### Density and volume per atom of crystals of space group Fm-3m that contain fluorine

Table of density and volume per atom for 10 crystals of space group Fm-3m that contain fluorine. The calculations were done in SIESTA with PBE. For the mean atomic mass, the formula is all we need, so it isn't a result of the calculations.

\begin{tabular}{lrrr}
\hline
crystal & density (g/cm³) & mean atomic mass (u) & volume per atom (Å³) \\
\hline
CsTlF3 & 5.6 & 78.9 & 23.317 \\
Tl2SiF6 & 5.8 & 61.2 & 17.376 \\
Cs2NaBiF6 & 5.1 & 61.2 & 19.810 \\
K2AgWF6 & 4.4 & 48.4 & 18.355 \\
ZrTaF6 & 4.4 & 48.3 & 18.071 \\
Cs2NaGaF6 & 4.6 & 47.3 & 17.182 \\
Rb2MnF6 & 3.5 & 37.8 & 17.720 \\
ZrVF6 & 3.1 & 32.0 & 16.967 \\
Na2ScCuF6 & 3.0 & 26.8 & 14.825 \\
Na2LiScF6 & 2.7 & 21.2 & 12.862 \\
\hline
\end{tabular}

CsTlF3 comes out with the largest volume per atom, 23.317 Å³. The smallest volume per atom belongs to Na2LiScF6, at 12.862 Å³. In most cases the crystal with the higher mean atomic mass also has the larger volume per atom. Tl2SiF6 and ZrTaF6 don't fit this. The mean atomic mass of Tl2SiF6 is higher (61.2 u vs. 48.3 u), but its volume per atom of 17.376 Å³ is smaller than the 18.071 Å³ of ZrTaF6. The 3 crystals that contain caesium have a mean volume per atom of 20.103 Å³. For the others the mean is 16.597 Å³.